This page collects the density and mean nearest-neighbour distance of 7 crystals of space group F-43m that contain sulfur, as calculated with MACE-MPA-0 in MACE 0.3.16. Unlike the other columns, the mean atomic mass comes straight from the formula rather than from the calculations.

```json
[
  {"crystal": "V4AlS8", "mean atomic mass (u)": 37.48, "density (g/cm³)": 3.555, "mean nearest-neighbour distance (Å)": 2.2874},
  {"crystal": "V4GaS8", "mean atomic mass (u)": 40.77, "density (g/cm³)": 3.830, "mean nearest-neighbour distance (Å)": 2.3027},
  {"crystal": "AlMo4S8", "mean atomic mass (u)": 51.33, "density (g/cm³)": 4.701, "mean nearest-neighbour distance (Å)": 2.3261},
  {"crystal": "GaMo4S8", "mean atomic mass (u)": 54.62, "density (g/cm³)": 4.958, "mean nearest-neighbour distance (Å)": 2.3381},
  {"crystal": "InMo4S8", "mean atomic mass (u)": 58.08, "density (g/cm³)": 5.086, "mean nearest-neighbour distance (Å)": 2.3906},
  {"crystal": "MoTeS", "mean atomic mass (u)": 85.20, "density (g/cm³)": 6.227, "mean nearest-neighbour distance (Å)": 2.5392},
  {"crystal": "ReTeS", "mean atomic mass (u)": 115.29, "density (g/cm³)": 8.749, "mean nearest-neighbour distance (Å)": 2.5067}
]
```

The mean atomic mass and the mean nearest-neighbour distance go roughly together in this table, in that a higher mean atomic mass usually comes with a larger mean nearest-neighbour distance. One exception is ReTeS against MoTeS: ReTeS has the higher mean atomic mass (115.29 u against 85.20 u), yet its mean nearest-neighbour distance is smaller, at 2.5067 Å compared with 2.5392 Å.